Table of electron affinity, ionisation energy and minimum direct gap for films that contain lithium

The table lists the electron affinity, ionisation energy and minimum direct gap of 9 films that contain lithium. All values were calculated with HSE06@PBE in GPAW. Structure relaxation was done earlier, with r2SCAN.

| crystal | crystal structure | film | electron affinity (eV) | ionisation energy (eV) | minimum direct gap (eV) |
|---|---|---|---|---|---|
| LiBr(001) | rock salt | 16.5 Å | 1.40 | 7.4 | 6.008 |
| Li2HCl(11-20) | R-3m | 15.0 Å | 1.55 | 6.2 | 4.836 |
| CsLiS(11-20) | P6_3/mmc | 6.4 Å | 1.56 | 4.3 | 2.790 |
| Li2SiO3(110) | Cmc2_1 | 13.7 Å | 1.93 | 8.2 | 6.452 |
| CaLiN(010) | Pnma | 3.6 Å | 2.06 | 3.1 | 1.313 |
| Li3Al2GaO6(010) | C2/m | 8.5 Å | 2.22 | 7.3 | 5.121 |
| LiNbO3(11-20) | R3c | 7.7 Å | 3.52 | 8.3 | 4.825 |
| LiInSe2(010) | Pna2_1 | 4.2 Å | 3.61 | 6.8 | 3.241 |
| LiInO2(110) | I4_1/amd | 4.6 Å | 3.71 | 6.2 | 2.791 |

Of all the crystals, Li2SiO3(110) has the largest minimum direct gap. It is 6.452 eV. At the other end stands CaLiN(010), with 1.313 eV. Sort the crystals by ionisation energy. The minimum direct gap then mostly grows as well. So a higher ionisation energy tends to mean a larger minimum direct gap. LiNbO3(11-20) has a higher ionisation energy than LiBr(001) (8.3 eV against 7.4 eV). Yet its minimum direct gap is smaller: 4.825 eV against 6.008 eV.